For 15 crystals that contain aluminium, we calculated the effective hole mass, band gap and volume per atom with r2SCAN, running VASP 6.6.1. Here is what came out.

```
crystal	structure	hole mass (mₑ)	band gap (eV)	volume per atom (Å³)
Y2AlIn3N6	Cm	0.735	0.9	12.851
Al7Sb2As2P3	R3m	0.283	0.6	23.561
SrHfAl2O6	I-42m	1.006	3.7	10.079
YScAl2N4	P4/mmm	0.337	0.9	11.103
Al4As3P	R3m	0.305	1.7	22.245
AlGaPN	Pmc2_1	0.476	0.6	15.097
Al5As4P	R3m	0.307	1.7	22.368
YSc2AlN4	P4/mmm	0.365	0.6	11.737
AlGa4As3P2	Cm	0.214	1.6	21.736
AlGa3InAsP4	Cm	0.249	1.8	21.741
YSc2AlN4	I4/mmm	0.389	0.8	11.650
YSc2AlN4	I-4m2	0.371	0.8	11.698
MgAl2N2F2	F-43m	0.863	1.6	10.871
BaTiAl2O6	I-42m	1.189	1.8	10.549
AlGaSbP	Cm	0.255	0.6	24.455
```

- At the top end of the effective hole mass column is BaTiAl2O6 (1.189 mₑ), and at the bottom end is AlGa4As3P2 (0.214 mₑ).
- Where the effective hole mass is larger, the volume per atom is usually smaller.
- The trend does not hold for Y2AlIn3N6 compared with YScAl2N4. With 0.735 mₑ against 0.337 mₑ, Y2AlIn3N6 has the larger effective hole mass, but its volume per atom of 12.851 Å³ is larger than that of YScAl2N4, which is 11.103 Å³.
- Splitting the table, we find a mean effective hole mass of 0.298 mₑ for the 7 crystals that contain phosphorus and 0.657 mₑ for the others.